## Crystals that contain fluorine: electronic permittivity and minimum optical phonon frequency

This brief covers 9 crystals that contain fluorine. For each, it gives electronic permittivity and minimum optical phonon frequency. The values come from PBE calculations run in the unnamed plane-wave code.

```
crystal,electronic relative permittivity,min. optical phonon at Γ (cm⁻¹)
CsAlBrF2 (Imm2),2.505,-35.52
RbBe2BO3F2 (R32),2.187,71.25
CaF2 (Pnma),2.401,81.64
GaF3 (R-3c),2.326,115.23
Cs2PtF6 (P-3m1),2.398,40.35
BaF2 (Pnma),2.519,35.14
CdPb2F6 (I4/mmm),3.307,-68.09
SrF2 (Pnma),2.373,51.37
MgF2 (P4_2/mnm),2.010,92.47
```

The trend is negative. A higher minimum optical phonon frequency usually comes with a lower electronic permittivity. CaF2 goes against this trend. Its minimum optical phonon frequency is higher than that of SrF2, 81.64 cm⁻¹ against 51.37 cm⁻¹. Yet its electronic permittivity is higher, 2.401 against 2.373. One element steps down its group in the series CaF2 81.64 cm⁻¹, SrF2 51.37 cm⁻¹, BaF2 35.14 cm⁻¹. Each step lowers the minimum optical phonon frequency. For minimum optical phonon frequency, GaF3 leads with 115.23 cm⁻¹. CdPb2F6 comes last with -68.09 cm⁻¹.

In the table below, a negative frequency denotes an imaginary one. A structure with an imaginary frequency is not stable in this form.